This log entry collects the maximum shift of a host atom, defect formation energy and outward shift of the neighbours of 8 point defects in crystals that contain aluminium, calculated at the PET-OMAD-S level in UPET 0.3.1.

| crystal | crystal structure | defect | max. shift of a host atom (Å) | defect formation energy (eV) | mean outward shift of neighbours (Å) |
|---|---|---|---|---|---|
| AlGaInSb3 | Cm | Sb vacancy (next to 1 Al, 1 Ga and 2 In), cell of 35 atoms | 0.673 | 2.281 | -0.08 |
| SrAl2Ga2 | Imm2 | Sr-on-Al antisite (5-fold site), cell of 25 atoms | 0.583 | 2.027 | 0.39 |
| AlInSbN | P3m1 | Al-on-Sb antisite, cell of 36 atoms | 0.183 | 1.097 | -0.08 |
| Al5AuW2 | P4/mmm | Al-on-W antisite (next to 8 Al and 4 Au), cell of 32 atoms | 0.116 | -0.417 | 0.01 |
| Sc3AlN4 | Pmmm | Al-on-Sc antisite (site 2 of 2), +0.75% biaxial strain in the (100) plane, cell of 32 atoms | 0.081 | 2.300 | -0.06 |
| Nb3AlC2 | P6_3/mmc | Al vacancy, cell of 47 atoms | 0.074 | 2.644 | -0.01 |
| Nb2AlC | P6_3/mmc | Nb vacancy, cell of 31 atoms | 0.059 | 4.003 | 0.00 |
| AlPtMo6 | Pm-3 | Al vacancy, cell of 31 atoms | 0.029 | 4.032 | -0.03 |

Sorting by defect formation energy roughly reverses the order by maximum shift of a host atom, with a higher defect formation energy usually meaning a smaller maximum shift of a host atom. Not every pair follows the tendency. The defect formation energy of the Sb vacancy in AlGaInSb3 is higher than that of the Al-on-W antisite in Al5AuW2 (2.281 eV versus -0.417 eV), while its maximum shift of a host atom of 0.673 Å is larger than the 0.116 Å of the Al-on-W antisite in Al5AuW2. Range of maximum shift of a host atom: from 0.029 Å for the Al vacancy in AlPtMo6 up to 0.673 Å for the Sb vacancy in AlGaInSb3.

These are neutral defects, with energies given for exchange of atoms with the pure elements.